The table below lists the shear modulus and minimum optical phonon frequency of 13 crystals of space group Pm that contain sulfur. All values were calculated with PET-OMat-S using UPET 0.3.1.

```
crystal        shear modulus (GPa)  min. optical phonon at Γ (cm⁻¹)
CdHg5S6                      17.15                            24.96
ZnHg5Se5S                    15.70                            18.41
Mg5ZnSe5S                    17.21                            45.88
Zn6Te3Se2S                   24.56                            38.17
Mg2ZnCdS4                    21.43                            55.88
Nb2AlCoS2                    69.34                           125.61
Al4SeS3                      17.70                            70.41
Sn6Pb2Te2Se5S                10.32                            14.90
Ge3PbTe2SeS                  14.88                            37.60
MgHg3S4                      16.88                            25.81
BaZn4Pb7S12                  18.24                            14.26
Fe3CoSe2S2                   60.59                           122.47
EuGa2Se2S2                   19.23                            42.20
```

If we compare the shear modulus with the minimum optical phonon frequency, we see a general tendency for a higher shear modulus to come with a higher minimum optical phonon frequency. An exception is BaZn4Pb7S12. Its shear modulus (18.24 GPa) is higher than that of Ge3PbTe2SeS (14.88 GPa), while its minimum optical phonon frequency (14.26 cm⁻¹) is lower than that of Ge3PbTe2SeS (37.60 cm⁻¹). The minimum optical phonon frequency ranges from 14.26 cm⁻¹ for BaZn4Pb7S12 to 125.61 cm⁻¹ for Nb2AlCoS2.